We calculated the lattice parameter a and density of states near the Fermi level of 7 crystals of space group P3m1 that contain carbon at the PBEsol level with Quantum ESPRESSO 7.5. The values are listed in the table below. We note that the mean atomic mass follows from the composition and was not computed.

```
crystal,mean atomic mass (u),a (Å),DOS within 0.2 eV of the Fermi level (states/eV per atom)
AlWMoC,80,2.8899,0.6
WMoC,97,3.0307,0.5
VWCN,65,2.9205,0.5
TiCr3Al2C2,35,2.8647,0.6
CrWCN,65,2.8014,0.5
HfSi2Ge2C,65,3.1294,0.4
Hf2VCN2,75,3.1419,0.4
```

In most cases, a crystal whose density of states near the Fermi level is higher has a lattice parameter a that is smaller. AlWMoC and CrWCN provide a counterexample. The density of states near the Fermi level of AlWMoC is higher (0.6 states/eV per atom against 0.5 states/eV per atom), but the lattice parameter a of AlWMoC is larger (2.8899 Å against 2.8014 Å). Hf2VCN2 shows the largest lattice parameter a of all entries, 3.1419 Å. At the other end of the range lies CrWCN, with 2.8014 Å. The 4 crystals that contain tungsten have a mean lattice parameter a of 2.9106 Å, compared with 3.0453 Å for the remainder.